**Gap between filled and empty levels and maximum atomic spin moment of point defects in crystals that contain silicon**

We calculated the gap between filled and empty levels and maximum atomic spin moment of 6 point defects in crystals that contain silicon with HSE06 in VASP. The table gives the values. Structural relaxation had been carried out earlier with PBE, and the relaxed structures were used as given.

| crystal | crystal structure | defect | gap between filled and empty levels (eV) | max. spin moment of an atom (μB) |
|---|---|---|---|---|
| Si14GePb | P-42m | In-doped, cell of 32 atoms | 0.000 | 0.1 |
| SiGeO4 | Cmmm | B-doped, cell of 24 atoms | 0.168 | 0.3 |
| Zr2SiGeO8 | I-4 | Zr vacancy (site 1 of 2), cell of 23 atoms | 0.555 | 0.7 |
| AlCuSiSe4 | I-4 | Cu-on-Si antisite, cell of 35 atoms | 0.595 | 0.4 |
| Si2GeO6 | C2 | Bi-doped, cell of 36 atoms | 1.681 | 0.2 |
| Si2N2O | Cmc2_1 | N vacancy, cell of 39 atoms | 1.885 | 0.2 |

In this set, the gap between filled and empty levels was largest for the N vacancy in Si2N2O, with 1.885 eV, and smallest for In-doped Si14GePb, with 0.000 eV. The maximum atomic spin moment did not follow the gap between filled and empty levels in any clear way across these crystals.